**Results for niobium-doped crystals that contain palladium: change in volume per atom, substitution energy and density of states near the Fermi level**

This table gives calculated values, not measured ones: the change in volume per atom, substitution energy and density of states near the Fermi level of 7 niobium-doped crystals that contain palladium, obtained with PBEsol in the unnamed plane-wave code.

\begin{tabular}{lrrrrr}
\hline
crystal & crystal structure & defect & change in volume (\%) & substitution energy (eV) & DOS within 0.4 eV of the Fermi level (states/eV per atom) \\
\hline
ZrPd7As2 & I4/mmm & Nb-doped, cell of 50 atoms & -0.239 & 1.881 & 0.46 \\
ZrPdAs & P-62m & Nb-doped, cell of 27 atoms & -0.729 & 1.464 & 0.59 \\
TiPd3 & P6\_3/mmc & Nb-doped, cell of 48 atoms & 0.337 & 1.012 & 0.53 \\
Ti2Pd & I4/mmm & Nb-doped, cell of 27 atoms & 0.601 & 0.605 & 0.80 \\
TaPd3 & I4/mmm & Nb-doped, cell of 36 atoms & 0.028 & 0.209 & 0.40 \\
V3Pd & Pm-3n & Nb-doped, cell of 32 atoms & 1.171 & 0.198 & 1.33 \\
Pd & fcc & Nb-doped, cell of 27 atoms & 0.457 & -2.942 & 1.39 \\
\hline
\end{tabular}

Nb-doped Pd marks the lower end of the substitution energy values with −2.942 eV, and Nb-doped ZrPd7As2 the upper end with 1.881 eV. Where the substitution energy is higher, the change in volume per atom is mostly smaller. Counter to this tendency, the change in volume per atom of Nb-doped ZrPd7As2 (−0.239 %) is larger than that of Nb-doped ZrPdAs (−0.729 %), even though the substitution energy of Nb-doped ZrPd7As2 is higher (1.881 eV vs 1.464 eV). The defect energies refer to neutral defects, with atoms exchanged with the pure elements.